# Outward shift of the neighbours, maximum shift of a host atom and defect formation energy computed for carbon vacancies in crystals that contain nitrogen

For 14 carbon vacancies in crystals that contain nitrogen I have put together the outward shift of the neighbours, maximum shift of a host atom and defect formation energy below. None of these numbers are measured. They come from SevenNet-0 calculations run in SevenNet.

```
crystal   crystal structure                                                                                      defect  mean outward shift of neighbours (Å)  max. shift of a host atom (Å)  defect formation energy (eV)
ZrHf2CN2             I4/mmm                                                                 C vacancy, cell of 29 atoms                                 0.020                           0.09                          1.56
Zr3HfCN3               Amm2                                                                 C vacancy, cell of 31 atoms                                 0.033                           0.08                          1.92
HfNbCN                 P3m1                                                                 C vacancy, cell of 35 atoms                                 0.035                           0.09                          1.10
ZrNbCN               P4/mmm                                                                 C vacancy, cell of 31 atoms                                 0.053                           0.11                          1.17
Zr3CN2                P-3m1                                                                 C vacancy, cell of 23 atoms                                 0.059                           0.06                          1.93
ZrHfCN                 P3m1                                                                 C vacancy, cell of 35 atoms                                 0.060                           0.16                          1.64
Nb4C3N                 Fmm2                                                   C vacancy (site 1 of 2), cell of 23 atoms                                 0.062                           0.08                          0.63
Zr3CN                   R32                                                                 C vacancy, cell of 29 atoms                                 0.070                           0.11                          1.41
Ti3CN2                P-3m1                                                                 C vacancy, cell of 47 atoms                                 0.087                           0.09                          1.20
Ti4C3N                 R-3m                                                   C vacancy (site 2 of 2), cell of 31 atoms                                 0.102                           0.10                          0.70
Hf3TiC3N                R3m                                                   C vacancy (site 2 of 3), cell of 31 atoms                                 0.105                           0.13                          1.38
Ti2CN                  R-3m                                                                 C vacancy, cell of 27 atoms                                 0.133                           0.14                          1.08
BC2N                 P222_1  C vacancy (next to 2 C and 2 N), −0.8% biaxial strain in the (010) plane, cell of 63 atoms                                 0.167                           0.18                          4.06
TiCrCN                  R3m                                                                 C vacancy, cell of 27 atoms                                 0.179                           0.24                         -0.26
```

The maximum shift of a host atom and the outward shift of the neighbours mostly move together in this table, with a larger maximum shift of a host atom usually meaning a larger outward shift of the neighbours. An example that does not fit is the C vacancy in ZrHf2CN2, whose maximum shift of a host atom of 0.09 Å is larger than the 0.06 Å of the C vacancy in Zr3CN2, while its outward shift of the neighbours, at 0.020 Å, is smaller than the 0.059 Å of the C vacancy in Zr3CN2.

Of the crystals in the table, the C vacancy in TiCrCN has the largest outward shift of the neighbours (0.179 Å) and the C vacancy in ZrHf2CN2 the smallest outward shift of the neighbours (0.020 Å). Averaged over the 6 crystals that contain zirconium, the outward shift of the neighbours is 0.049 Å. For the remaining crystals the mean is 0.109 Å.

We treat the defects as neutral, and the energies assume atoms are exchanged with the pure elements.